Density and maximum zone-centre phonon frequency without LO shift of crystals that contain bromine, calculated values

The following table gives the density and maximum zone-centre phonon frequency without LO shift for 14 crystals that contain bromine. These values come from PET-OMAD-S calculations carried out in UPET 0.3.1.

| crystal | structure | density (g/cm³) | max. phonon at Γ, no LO shift (cm⁻¹) |
|---|---|---|---|
| PbBr2 | rutile | 5.423 | 144 |
| TlBiBr4 | Cmmm | 5.215 | 154 |
| Cs2Ge2Br3Cl3 | P-4m2 | 4.112 | 190 |
| Rb2Ge2Br3Cl3 | P-4m2 | 3.661 | 199 |
| CsAsBr4 | Cmmm | 3.690 | 200 |
| K2Ge2Br3Cl3 | P-4m2 | 3.183 | 206 |
| K4PBr | R-3m | 1.872 | 216 |
| Li2PdBr4 | P4/mmm | 4.206 | 278 |
| Y3Si2Br | P-3m1 | 4.489 | 294 |
| Cs2Au2Br3Cl3 | Fmm2 | 5.398 | 329 |
| Cs2Cu2Br3Cl3 | Fmm2 | 4.441 | 364 |
| Ca4SbBr2N | I-4m2 | 3.679 | 508 |
| Sr2LiCBr | P4/mmm | 3.801 | 557 |
| Sr2CuCBr | P4/mmm | 4.937 | 678 |

The maximum zone-centre phonon frequency without LO shift is highest for Sr2CuCBr (678 cm⁻¹) and lowest for PbBr2 (144 cm⁻¹). In this table, the density and the maximum zone-centre phonon frequency without LO shift vary largely independently of each other. Along the series K2Ge2Br3Cl3 206 cm⁻¹, Rb2Ge2Br3Cl3 199 cm⁻¹, Cs2Ge2Br3Cl3 190 cm⁻¹, each step down the group lowers the maximum zone-centre phonon frequency without LO shift. These calculations do not establish that every listed crystal can be made. Some are known only on paper.